### Table of maximum atomic spin moments for crystals of two elements

The table lists the maximum atomic spin moments of 13 crystals of two elements, calculated with TPSS in VASP. All calculations use structures relaxed earlier with PBE. Mean atomic mass comes from the formula alone, not from the calculations.

| crystal | structure | max. spin moment of an atom (μB) | mean atomic mass (u) |
|---|---|---|---|
| MnO | R-3m | 4.32 | 35 |
| Fe4C | Pm-3m | 3.06 | 47 |
| Fe3Ni5 | Pmm2 | 2.72 | 58 |
| FeCo | Cmmm | 2.60 | 57 |
| FeCo | P2_1/m | 2.60 | 57 |
| MnCo | C2/m | 2.27 | 57 |
| CoAg3 | R-3m | 1.90 | 96 |
| Co3Pd | Cmmm | 1.82 | 71 |
| NiO | R-3m | 1.41 | 37 |
| NbCo2 | P6_3/mmc | 1.08 | 70 |
| Ni2Pd | P6_3/mmc | 0.83 | 75 |
| Ni2Pt | I4/mmm | 0.73 | 104 |
| LaNi5 | P6/mmm | 0.36 | 72 |

Of all entries, MnO has the largest maximum atomic spin moment, at 4.32 μB, and LaNi5 the smallest, at 0.36 μB. Mean atomic mass and maximum atomic spin moment tend to move in opposite directions in this table.

An exception: Fe3Ni5, with mean atomic mass 58 u, has a maximum atomic spin moment of 2.72 μB, while NiO, with mean atomic mass 37 u, has 1.41 μB. So Fe3Ni5 has the higher mean atomic mass, but its maximum atomic spin moment is larger. The mean maximum atomic spin moment is 1.21 μB among the 5 crystals that contain nickel and 2.46 μB among the rest.